**Calculated volume per atom, minimum optical phonon frequency and density for crystals that contain indium**

For 12 crystals that contain indium, the volume per atom, minimum optical phonon frequency and density were calculated with CHGNet 0.3.0 using the chgnet package, and the results are collected below.

```
crystal    structure  volume per atom (Å³)  min. optical phonon at Γ (cm⁻¹)  density (g/cm³)
Ca3In          Fm-3m                32.349                             80.2             3.02
InAgO3           R3m                13.443                            105.2             6.69
MgIn         WC type                23.971                             60.2             4.82
SrCrInO4        I4mm                12.906                           -197.2             5.85
VInAg2O5        P4mm                13.227                           -322.3             6.44
Ti2InC      P6_3/mmc                15.342                             42.4             6.02
NbInAg2O5       P4mm                15.053                           -135.7             6.17
AlInAs2        P-4m2                26.287                             44.5             4.61
InP             Pa-3                23.969                            -30.3             5.05
TaInO4          P2/c                12.525                             93.2             7.95
InCu3O2         R-3m                14.793                             62.5             6.31
InAlSb2          R3m                33.073                             28.9             4.84
```

Knowing the minimum optical phonon frequency of a crystal in this table tells you little about its density. The 3 crystals that contain silver have a mean minimum optical phonon frequency of -117.6 cm⁻¹, the others one of 20.5 cm⁻¹.

Imaginary phonon frequencies are shown in the table as negative numbers. Such a frequency means this form of the structure is not stable.